# Calculated elastic constant C44 and band gap for crystals that contain bromine

The table below lists elastic constant C44 and band gap for 8 crystals that contain bromine. All values were calculated with PBEsol in VASP.

```
crystal             C44 (GPa)  band gap (eV)
RbBr (CsCl type)          7.3           4.03
Sr2H2BrCl (P4mm)         25.7           3.67
Rb2IBrO6 (R3m)           15.8           3.06
Ca2BrN (R-3m)            33.1           2.31
NaAgBr2 (R-3m)           12.9           1.99
Rb2PdBr4 (P4/mmm)         6.9           1.31
CsGeBrCl2 (P4/mmm)        9.9           0.31
SrCaPBr (P4/mmm)         20.1           0.00
```

No clear link between the band gap and the elastic constant C44 appears in these results. Mean elastic constant C44: 10.0 GPa for the 3 crystals that contain rubidium, 20.3 GPa for the rest.

As a rule, PBEsol underestimates band gaps compared with measurement.